### Maximum instantaneous d-shell moment and maximum lasting d-shell moment for crystals that contain iron, as calculated

Calculations with PBEsol+DMFT in w2dynamics give the maximum instantaneous d-shell moment and maximum lasting d-shell moment for the 11 crystals that contain iron in the table below. The atomic positions and cell shapes come from an earlier relaxation with PBEsol. The DMFT results are for the paramagnetic state at 600 K. Unlike the other columns, the mean atomic mass needs no calculation of this kind, since the formula alone fixes it.

```
crystal            max. instantaneous moment of a d shell (μB)  mean atomic mass (u)  max. lasting moment of a d shell (μB)
Fe3Ni2Pt (Pmma)                                          2.664                  80.0                                   2.36
MnFe3 (Pmma)                                             2.465                  55.6                                   1.63
FeNi2Pt12 (I4/m)                                         2.965                 167.6                                   2.80
GaFe2AgTe4 (Aem2)                                        2.861                 100.0                                   2.72
Fe5Cu3 (R-3m)                                            2.541                  58.7                                   2.19
Mn3Fe3Ge2 (Pmmn)                                         2.906                  59.7                                   2.52
Fe6NiGe (P4/mmm)                                         2.455                  58.3                                   2.09
Mn2FeC6N6 (P-31m)                                        4.757                  21.5                                   4.73
Sr2FePbO6 (I4/m)                                         3.709                  53.4                                   3.52
Mn3FeNi12 (Im-3m)                                        3.561                  57.8                                   3.37
Fe6SiSn (R-3m)                                           2.594                  60.2                                   2.32
```

In most of the table, the maximum lasting d-shell moment grows with the maximum instantaneous d-shell moment, so that a larger maximum instantaneous d-shell moment tends to come with a larger maximum lasting d-shell moment. One exception: MnFe3 has a larger maximum instantaneous d-shell moment than Fe6NiGe (2.465 μB against 2.455 μB), while its maximum lasting d-shell moment is smaller (1.63 μB against 2.09 μB). The maximum instantaneous d-shell moment ranges from 2.455 μB for Fe6NiGe up to 4.757 μB for Mn2FeC6N6.